Using VASP with LDA, the densities of states near the Fermi level were computed for 7 crystals that contain silicon. The table below summarises the results. These calculations were based on structures that had earlier been relaxed with r2SCAN+rVV10. No calculation was needed for the mean atomic mass, which was derived from the formula of each crystal.

| crystal | mean atomic mass (u) | DOS within 0.2 eV of the Fermi level (states/eV per atom) |
|---|---|---|
| SiSnPbC (R3m) | 91.50 | 0.352 |
| SiSn3C2 (P3m1) | 68.04 | 0.290 |
| Si2Te (Cmcm) | 61.26 | 0.166 |
| Si3Ge2PbC2 (P3m1) | 57.59 | 0.165 |
| HfSi3Ge2C2 (P3m1) | 54.00 | 0.294 |
| SiGe3C2 (P3m1) | 45.00 | 0.292 |
| ZrSi3Ge2C2 (P3m1) | 43.10 | 0.302 |

The density of states near the Fermi level and the mean atomic mass did not appear to be related in any clear way for these crystals. Although their density of states near the Fermi level was almost identical, 0.290 states/eV per atom for SiSn3C2 and 0.292 states/eV per atom for SiGe3C2, the two differed clearly in mean atomic mass, with 68.04 u against 45.00 u. The highest density of states near the Fermi level in the table was that of SiSnPbC (0.352 states/eV per atom), and the lowest was that of Si3Ge2PbC2 (0.165 states/eV per atom).

These calculations did not show whether all of the crystals could actually be made, and some of them existed only on paper.